Volume per atom, band gap, formation energy and density of crystals that contain gallium: calculated values

For 7 crystals that contain gallium, the volume per atom, band gap, formation energy and density were computed at the r2SCAN level with the unnamed plane-wave code. The values are given in the table.

| crystal | structure | volume per atom (Å³) | band gap (eV) | formation energy (eV/atom) | density (g/cm³) |
|---|---|---|---|---|---|
| Ga2GeO5 | C2/c | 11.0 | 3.4 | -1.94 | 5.5 |
| AlGaIr2 | P4/mmm | 13.6 | 0.0 | -0.73 | 14.7 |
| Mn5Al4Ga | P4/mmm | 13.9 | 0.0 | -0.26 | 5.4 |
| Lu2Ga8Fe | P4/mmm | 17.0 | 0.0 | -0.40 | 8.6 |
| Sc2GaC | P6_3/mmc | 17.3 | 0.0 | -0.67 | 4.1 |
| GaInS3 | C2/m | 21.5 | 0.7 | -0.67 | 4.3 |
| Ga5In3Sb8 | I-4m2 | 31.2 | 0.0 | -0.21 | 5.5 |

Crystals with a higher formation energy mostly showed a larger volume per atom as well. The comparison of Mn5Al4Ga with GaInS3 ran counter to this: a formation energy of -0.26 eV/atom against -0.67 eV/atom came with a volume per atom of 13.9 Å³ against 21.5 Å³, so the volume per atom of Mn5Al4Ga was smaller. Among these crystals, the volume per atom was largest for Ga5In3Sb8, with 31.2 Å³, and smallest for Ga2GeO5, with 11.0 Å³.